Mean nearest-neighbour distance and density across crystals that contain aluminium

Below are mean nearest-neighbour distance and density of 9 crystals that contain aluminium. None of the values is measured. They were computed in UPET 0.3.1 with PET-OMAD-S. Mean atomic mass is derived from the formula. It is not an output of the calculations.

```
crystal    structure  mean atomic mass (u)  mean nearest-neighbour distance (Å)  density (g/cm³)
Ti2Al5Ag          P2                  42.3                                 2.73            4.372
Al3Cu       P6_3/mmc                  36.1                                 2.50            3.864
AlGaSe3           Cm                  66.7                                 2.44            5.013
AlTlO2         Fd-3m                  65.8                                 2.13            6.813
YAl2InN4       P-42m                  39.2                                 2.00            4.891
CaHfAl2O6     P4/mmm                  36.9                                 1.96            6.329
ScAl3N4         P3m1                  22.7                                 1.91            3.326
Al2O3           C2/c                  20.4                                 1.79            2.889
AlB5P2N4          Cm                  16.6                                 1.52            2.475
```

Sorting by mean atomic mass roughly sorts by mean nearest-neighbour distance too. The crystals with a higher mean atomic mass mostly show a larger mean nearest-neighbour distance. AlGaSe3 goes against this trend. Its mean atomic mass is higher than that of Ti2Al5Ag, 66.7 u against 42.3 u. Yet its mean nearest-neighbour distance is smaller, 2.44 Å against 2.73 Å. At the top of the mean nearest-neighbour distance range is Ti2Al5Ag, with 2.73 Å. At the bottom is AlB5P2N4, with 1.52 Å.